**Elastic constant C12, effective electron mass and effective hole mass of crystals that contain gallium**

For 9 crystals that contain gallium, the table gives the elastic constant C12, effective electron mass and effective hole mass as calculated in Quantum ESPRESSO at the LDA level.

| crystal | C12 (GPa) | electron mass (mₑ) | hole mass (mₑ) |
|---|---|---|---|
| GaInCdTe4 (I-4) | 29 | 0.08 | 0.156 |
| AlGaHgS4 (I-4) | 31 | 0.20 | 0.390 |
| ZnAlGaSe4 (I-4) | 34 | 0.15 | 0.315 |
| Ga2BP3 (P3m1) | 57 | 0.37 | 0.242 |
| GaN (wurtzite) | 134 | 0.19 | 0.481 |
| Sc2Al3GaN6 (P3m1) | 136 | 0.48 | 0.697 |
| Al5GaN6 (P31m) | 143 | 0.31 | 0.701 |
| YScGaN3 (P3m1) | 148 | 0.34 | 0.679 |
| GaInO3 (P6_3/mmc) | 171 | 0.21 | 1.600 |

The elastic constant C12 is highest for GaInO3, at 171 GPa, and lowest for GaInCdTe4, at 29 GPa. Compared pair by pair, the crystal whose elastic constant C12 is higher usually has the larger effective hole mass too. Ga2BP3 and AlGaHgS4 go against this tendency. Ga2BP3 has the higher elastic constant C12 (57 GPa against 31 GPa), yet its effective hole mass is smaller: 0.242 mₑ against 0.390 mₑ.